Calculated elastic constant C11 and elastic constant C33 for crystals that contain antimony

Let's look at 11 crystals that contain antimony. We use the unnamed code with PBEsol to calculate their elastic constant C11 and elastic constant C33, and the table sums them up.

```
crystal     structure  C11 (GPa)  C33 (GPa)
Cd2SbCl           R3m         47       30.6
Ga7Sb6As          R3m        100      108.3
Ca3Ag3SbP2      P-62m        125      120.7
Al3Sb2P          P3m1        104      126.1
In4SbAs2P        P3m1         86      105.0
HgSbSe2          R-3m         75       63.3
In2SbAs         P-4m2         83       67.4
MgSb2O6      P4_2/mnm        230      378.9
Al4GaSb5          R3m         98      103.5
Ti2CoCuSb2        R3m        204      209.3
Ta2AgSb3        P-4m2        191      256.4
```

Elastic constant C33 and elastic constant C11 tend to move together here: a higher elastic constant C33 usually comes with a higher elastic constant C11. Not every pair follows it. Al3Sb2P has an elastic constant C33 of 126.1 GPa and Ca3Ag3SbP2 one of 120.7 GPa, but the elastic constant C11 of Al3Sb2P is 104 GPa, which is lower than the 125 GPa of Ca3Ag3SbP2. If we scan the elastic constant C11 column, MgSb2O6 comes out on top and Cd2SbCl ends up at the bottom.